Films with (0001) faces and their calculated maximum atomic spin moment and surface energy

I ran PBE calculations in VASP for 12 films with (0001) faces, and the table gives the resulting maximum atomic spin moment and surface energy.

```
crystal       crystal structure    film  max. spin moment of an atom (μB)  surface energy (J/m²)
GdCl3(0001)              P6_3/m   8.1 Å                             6.774                   0.26
GdH3O3(0001)             P6_3/m   7.2 Å                             6.794                   0.47
PrH3O3(0001)             P6_3/m   7.5 Å                             1.932                   0.51
Gd2O3(0001)               P-3m1   6.0 Å                             6.770                   0.71
TiCoO3(0001)                R-3  14.0 Å                             2.567                   0.72
TiNiO3(0001)                R-3   9.2 Å                             1.540                   0.74
MnZn3(0001)            P6_3/mmc   8.7 Å                             3.686                   0.98
Mn3Sn(0001)            P6_3/mmc   4.3 Å                             3.246                   1.39
Ni(0001)                    hcp   8.2 Å                             0.654                   1.83
FeCo2(0001)           CdI2 type   6.2 Å                             2.494                   2.13
Co(0001)                    hcp   6.0 Å                             1.764                   2.16
Co3Mo(0001)            P6_3/mmc   6.1 Å                             0.854                   2.60
```

The highest surface energy in the table belongs to Co3Mo(0001) (2.60 J/m²), and the lowest to GdCl3(0001) (0.26 J/m²). As a rule, though not without exceptions, a larger maximum atomic spin moment goes together with a lower surface energy in this table. This does not hold for MnZn3(0001) and PrH3O3(0001). Although the maximum atomic spin moment of MnZn3(0001) is larger (3.686 μB compared with 1.932 μB), its surface energy is higher (0.98 J/m² compared with 0.51 J/m²). For the 4 crystals that contain cobalt, the surface energy averages 1.90 J/m². The remaining crystals average 0.86 J/m².